Computed values of the band gap and lattice parameter a are given for 8 crystals of space group P3. We used PBEsol within Quantum ESPRESSO. The calculations do not produce the mean atomic mass. We obtain it from the formula of each crystal.

| crystal | band gap (eV) | mean atomic mass (u) | a (Å) |
|---|---|---|---|
| Ta2NbN3 | 0.0 | 82.80 | 5.1838 |
| AlGa4InN6 | 1.8 | 42.06 | 5.5933 |
| TiSi2SnO8 | 3.5 | 29.23 | 5.3078 |
| Ta3WMo2N6 | 0.0 | 83.55 | 5.1450 |
| Ta2RuN3 | 0.0 | 84.17 | 5.1438 |
| Ta2Nb3VN6 | 0.0 | 64.63 | 5.1419 |
| Ta4NbVN6 | 0.0 | 79.31 | 5.1405 |
| Al5GaAsPN4 | 0.6 | 30.55 | 5.8789 |

The lattice parameter a spans from 5.1405 Å for Ta4NbVN6 to 5.8789 Å for Al5GaAsPN4. We observe a positive trend between the lattice parameter a and the band gap. Exceptions may occur. Al5GaAsPN4 and TiSi2SnO8 run against this trend. Al5GaAsPN4 has the larger lattice parameter a (5.8789 Å against 5.3078 Å). Yet its band gap is smaller (0.6 eV against 3.5 eV). The mean lattice parameter a is 5.1510 Å over the 5 crystals that contain tantalum. It is 5.5933 Å over the remaining crystals. The band gaps here come from PBEsol. Such values are usually smaller than measured ones. The results say nothing about whether all of these crystals can be made. Several may exist only on paper.